# Computed minimum direct gaps for crystals that contain strontium

This table collects calculated minimum direct gaps for 15 crystals that contain strontium, obtained with PBEsol+D3(BJ) in GPAW 26.7.0. The structures were not relaxed with the method used here but with r2SCAN. The mean atomic mass is given by the composition and needs no calculation.

| crystal | structure | minimum direct gap (eV) | mean atomic mass (u) |
|---|---|---|---|
| SrC2S2N2 | C2/c | 3.8 | 29.11 |
| Na2SrSiS4 | I-42m | 3.0 | 36.24 |
| Na2SrGeS4 | I-42m | 2.5 | 41.81 |
| Na2SrSnS4 | I-42m | 2.5 | 47.57 |
| SrZn2N2 | P-3m1 | 0.5 | 49.28 |
| SrSnO3 | P6_3mc | 2.4 | 50.87 |
| SrZn2P2 | P-3m1 | 0.8 | 56.07 |
| SrTe2C2N2 | C2/c | 2.4 | 56.41 |
| Sr2Cu2SeSF2 | P4mm | 1.3 | 56.42 |
| SrMg2As2 | P-3m1 | 1.5 | 57.21 |
| Na2SrPbS4 | I-42m | 1.7 | 58.63 |
| BaSrHN | Cm | 1.8 | 59.99 |
| SrSnS3 | P6_3mc | 0.2 | 60.50 |
| SrZn2As2 | P-3m1 | 0.3 | 73.64 |
| Sr2Au2SeSF2 | P4mm | 0.3 | 89.78 |

As a tendency, the mean atomic mass and the minimum direct gap move in opposite directions. The tendency does not hold for BaSrHN and SrZn2N2. Although BaSrHN has a higher mean atomic mass, 59.99 u against 49.28 u, its minimum direct gap of 1.8 eV is larger than the 0.5 eV of SrZn2N2. Another exception concerns Na2SrPbS4 and SrZn2P2. The mean atomic mass of Na2SrPbS4 is higher (58.63 u against 56.07 u), but its minimum direct gap is larger (1.7 eV against 0.8 eV for SrZn2P2). SrC2S2N2 has the largest minimum direct gap in the set, 3.8 eV, while SrSnS3 has the smallest minimum direct gap, 0.2 eV.